### Results for point defects in crystals that contain oxygen: distance to the site's neighbours and gap between filled and empty levels

The following table holds results for 11 point defects in crystals that contain oxygen, namely their distance to the site's neighbours and gap between filled and empty levels. These were computed with SG4 in VASP.

```json
[
  {"crystal": "Ca3SnO", "crystal structure": "Pm-3m", "defect": "25% Bi", "mean distance to neighbours (Å)": 3.425, "gap between filled and empty levels (eV)": 0.000},
  {"crystal": "ZnO", "crystal structure": "zinc blende", "defect": "12.5% H", "mean distance to neighbours (Å)": 2.009, "gap between filled and empty levels (eV)": 0.000},
  {"crystal": "BaTiO3", "crystal structure": "Amm2", "defect": "Y-doped, cell of 40 atoms", "mean distance to neighbours (Å)": 2.734, "gap between filled and empty levels (eV)": 0.000},
  {"crystal": "Sr3SiO", "crystal structure": "Imma", "defect": "Sn-doped, cell of 40 atoms", "mean distance to neighbours (Å)": 3.595, "gap between filled and empty levels (eV)": 0.074},
  {"crystal": "Ta2O5", "crystal structure": "Cmmm", "defect": "12.5% Bi", "mean distance to neighbours (Å)": 2.072, "gap between filled and empty levels (eV)": 1.077},
  {"crystal": "ZnSnO3", "crystal structure": "R3c", "defect": "Ge-doped, cell of 40 atoms", "mean distance to neighbours (Å)": 1.948, "gap between filled and empty levels (eV)": 1.218},
  {"crystal": "SrSnO3", "crystal structure": "Imma", "defect": "Ge-doped, cell of 30 atoms", "mean distance to neighbours (Å)": 1.938, "gap between filled and empty levels (eV)": 1.687},
  {"crystal": "ZrO2", "crystal structure": "P2_1/c", "defect": "Ce-doped, cell of 24 atoms", "mean distance to neighbours (Å)": 2.262, "gap between filled and empty levels (eV)": 2.087},
  {"crystal": "SrO", "crystal structure": "rock salt", "defect": "Se-doped, cell of 32 atoms", "mean distance to neighbours (Å)": 2.811, "gap between filled and empty levels (eV)": 2.892},
  {"crystal": "LiNbO3", "crystal structure": "R3c", "defect": "H-doped, cell of 70 atoms", "mean distance to neighbours (Å)": 2.344, "gap between filled and empty levels (eV)": 3.348},
  {"crystal": "MgAl2O4", "crystal structure": "Cmcm", "defect": "4.17% S", "mean distance to neighbours (Å)": 2.188, "gap between filled and empty levels (eV)": 4.329}
]
```

There is no clear connection here between the gap between filled and empty levels and the distance to the site's neighbours. The two ends of the distance to the site's neighbours column are Sn-doped Sr3SiO, whose value of 3.595 Å is the largest, and Ge-doped SrSnO3, whose value of 1.938 Å is the smallest.